**Films that contain manganese: net spin moment per atom, work function and density of states near the Fermi level**

This table covers 10 films that contain manganese. It shows the net spin moment per atom, work function and density of states near the Fermi level of each. The values were computed with PW91, using SIESTA. Before these calculations, the structures had been relaxed with PBEsol.

```
crystal         crystal structure                    film  net moment per atom (μB)  work function (eV)  DOS within 0.2 eV of the Fermi level (states/eV per atom)
Mn2CoNi(110)               P4/mmm                   8.1 Å                      2.11                4.40                                                       1.10
MnPdTe2(11-20)              P-3m1                   6.2 Å                      0.84                4.68                                                       0.52
KMnCoAs2(100)               I-4m2                   7.6 Å                      0.61                3.58                                                       0.38
TiMnCo2(110)                    –  8 Å, Mn at the surface                      1.18                4.22                                                       0.78
MnRh(110)               CsCl type                   8.5 Å                      2.06                4.29                                                       1.03
Mn3Sn(0001)              P6_3/mmc                   8.5 Å                      1.72                4.22                                                       0.99
MnNi3(111)             Cu3Au type                   8.1 Å                      1.34                4.55                                                       1.03
MnRh2Ge(110)              Heusler                   6.4 Å                      1.07                4.42                                                       0.72
MnFeNiPd(110)                P4mm                   7.6 Å                      1.96                4.23                                                       0.73
MnPt3(111)             Cu3Au type                   4.5 Å                      1.20                5.22                                                       1.02
```

Mn2CoNi(110) has the largest net spin moment per atom in the table, at 2.11 μB. KMnCoAs2(100) has the smallest, at 0.61 μB. Crystals with a larger net spin moment per atom mostly have a higher density of states near the Fermi level as well. This is a tendency, not a strict rule. MnFeNiPd(110) and MnPt3(111) go against this tendency. MnFeNiPd(110) has the larger net spin moment per atom, 1.96 μB against 1.20 μB. Yet its density of states near the Fermi level is lower, 0.73 states/eV per atom against 1.02 states/eV per atom. 3 crystals contain nickel. Their mean net spin moment per atom is 1.80 μB. The mean for the others is 1.24 μB.